I calculated density and volume per atom for 11 crystals of space group Cmmm with r2SCAN, using the unnamed code. The results are collected in the table below. Unlike the other values, the mean atomic mass follows from the formula alone.

| crystal | mean atomic mass (u) | density (g/cm³) | volume per atom (Å³) |
|---|---|---|---|
| Ta2S5 | 74.6 | 5.04 | 24.57 |
| TaNb | 136.9 | 12.59 | 18.06 |
| ZrTiSi2 | 48.8 | 4.98 | 16.26 |
| BaZn3O4 | 49.7 | 5.31 | 15.55 |
| VW3 | 150.6 | 16.38 | 15.27 |
| SrCaZr2O6 | 40.6 | 4.96 | 13.59 |
| VIr | 121.6 | 14.87 | 13.57 |
| SrCaHf2O6 | 58.1 | 7.22 | 13.35 |
| ZrHfO4 | 55.6 | 7.26 | 12.71 |
| Sc2TaNbO8 | 41.0 | 5.73 | 11.87 |
| SrCaTi2O6 | 31.9 | 4.57 | 11.60 |

In most cases I see a higher density go along with a higher mean atomic mass. An exception is Ta2S5: its mean atomic mass (74.6 u) is higher than that of ZrHfO4 (55.6 u), yet its density (5.04 g/cm³) is lower than that of ZrHfO4 (7.26 g/cm³). Ta2S5 has the heavier atoms but is less dense than ZrHfO4. The reason is the volume: each atom of Ta2S5 takes up 24.57 Å³, against 12.71 Å³ in ZrHfO4, and density is mean atomic mass divided by volume per atom. Down the group, the density grows from one member to the next: SrCaTi2O6 4.57 g/cm³, SrCaZr2O6 4.96 g/cm³, SrCaHf2O6 7.22 g/cm³.